# Band gap, volume per atom and formation energy across crystals that contain oxygen

The table below lists 18 crystals that contain oxygen with their band gap, volume per atom and formation energy, all of them calculated with LAK in VASP 6.6.1.

```
crystal,band gap (eV),volume per atom (Å³),formation energy (eV/atom)
Si3GeO8 (P2),5.2,8.1,-2.5277
AlInB2O6 (R-3),4.9,9.3,-2.7044
ZrHf2SiO8 (P-42m),4.3,10.6,-3.6455
HfO2 (fluorite),4.5,10.9,-3.8537
Sc2Si2O7 (C2/m),5.0,11.7,-3.5027
NaO (P-62m),2.5,12.0,-1.3274
SrCaTi2O6 (Fm-3m),2.5,12.0,-3.4814
TaPO5 (P4/nmm),4.5,12.0,-2.9120
ZrHf2TiO8 (Pmmm),2.6,12.3,-3.7339
LaNbO4 (P-4m2),1.8,13.2,-3.0993
KScSn2O6 (Pmm2),2.5,13.8,-2.3213
ZrHfPb2O6 (P4/mmm),2.9,14.5,-2.8645
BiVO4 (I4_1/amd),3.1,14.7,-2.2146
KBiO3 (cubic perovskite),0.0,15.2,-1.2614
Ag3AsO4 (P-43n),0.3,15.3,-0.9479
Ag6SbAsO8 (P23),0.0,15.8,-0.9064
Pb2TeO5 (C2/m),2.1,18.0,-1.3390
Lu3MgO (Pm-3m),0.0,21.1,-1.2036
```

Of the crystals here, 3 contain silicon. Their mean band gap is 4.8 eV, against 2.3 eV for the others. Looking across the table, a larger band gap tends to come with a smaller volume per atom. An exception is BiVO4: its band gap is larger than that of NaO (3.1 eV against 2.5 eV), yet its volume per atom is larger (14.7 Å³ against 12.0 Å³).